# Crystals that contain tin: calculated volume per atom and formation energy

Using UPET with PET-OMAD-S, we obtained the volume per atom and formation energy of 13 crystals that contain tin, listed below.

| crystal | structure | volume per atom (Å³) | formation energy (eV/atom) |
|---|---|---|---|
| Sn2C | Imma | 20.303 | 0.5929 |
| HgSnTeSe | P4/mmm | 26.707 | −0.1985 |
| Si4Sn | R-3m | 22.588 | 0.1099 |
| Si10SnC | C222 | 18.816 | 0.1122 |
| MgSnTeSe | P4/mmm | 26.019 | −0.6392 |
| SnPb3S4 | P4/mmm | 25.217 | −0.5261 |
| Hg3Sn | C2/m | 24.695 | −0.0057 |
| PbSnS2 | P4/mmm | 24.689 | −0.5029 |
| Ge5Sn | Imm2 | 24.618 | 0.0240 |
| Si3Sn2 | Imm2 | 25.280 | 0.1342 |
| Si2Ge2SnC | Cm | 18.599 | 0.2541 |
| KSnP | P6_3mc | 28.727 | −0.3695 |
| CdSnAsP | I2_12_12_1 | 26.452 | −0.0845 |

The volume per atom and the formation energy broadly move in opposite directions: where the volume per atom is larger, the formation energy is mostly lower. Compare HgSnTeSe and SnPb3S4: the volume per atom is larger for HgSnTeSe (26.707 Å³ against 25.217 Å³), while the formation energy of HgSnTeSe is higher (−0.1985 eV/atom against −0.5261 eV/atom). Another counterexample comes from Si3Sn2 and PbSnS2. Although Si3Sn2 shows the larger volume per atom of the two, at 25.280 Å³ against 24.689 Å³, its formation energy is higher, with 0.1342 eV/atom for Si3Sn2 and −0.5029 eV/atom for PbSnS2. Among these crystals, KSnP has the largest volume per atom (28.727 Å³) and Si2Ge2SnC the smallest (18.599 Å³).